# Values of formation energy, mean nearest-neighbour distance and effective electron mass calculated for crystals that contain hafnium

We calculated the formation energy, mean nearest-neighbour distance and effective electron mass of 11 crystals that contain hafnium with PBE in VASP and list the results below. The mean atomic mass is independent of the calculations, being determined by the formula.

\begin{tabular}{lrrrr}
\hline
crystal & formation energy (eV/atom) & mean nearest-neighbour distance (Å) & mean atomic mass (u) & electron mass (mₑ) \\
\hline
HfSi2SnO8 (I-4m2) & -2.64 & 1.7233 & 40 & 0.4 \\
Hf2SiGeO8 (I-4m2) & -2.89 & 1.7717 & 49 & 0.6 \\
HfSi5C6 (R3) & -0.17 & 1.9100 & 33 & 0.5 \\
ZrHf2SiO8 (Amm2) & -3.09 & 1.9158 & 50 & 1.1 \\
Hf3Ge3N8 (Imm2) & -0.66 & 1.9825 & 62 & 0.2 \\
Li2HfO3 (C2/c) & -2.84 & 2.0664 & 40 & 0.7 \\
ZrHfSn2O8 (Cmm2) & -2.53 & 2.0932 & 53 & 0.4 \\
LiZrHfBiO6 (I-4) & -2.58 & 2.1626 & 58 & 0.5 \\
Ba2Sr2Zr3HfO12 (P-1) & -3.33 & 2.2273 & 55 & 0.6 \\
Hf4Ni4Si3Ge (P-43m) & -0.78 & 2.5034 & 92 & 0.6 \\
ZrHfNi2Sn2 (R3m) & -0.66 & 2.6463 & 104 & 0.5 \\
\hline
\end{tabular}

No crystal in the table exceeds ZrHfNi2Sn2 in mean nearest-neighbour distance, at 2.6463 Å, and none falls below HfSi2SnO8, at 1.7233 Å. Crystals with a larger mean nearest-neighbour distance tend to have a higher mean atomic mass as well. Li2HfO3 is an exception: its mean nearest-neighbour distance is larger than that of ZrHf2SiO8 (2.0664 Å against 1.9158 Å), yet its mean atomic mass is lower (40 u against 50 u).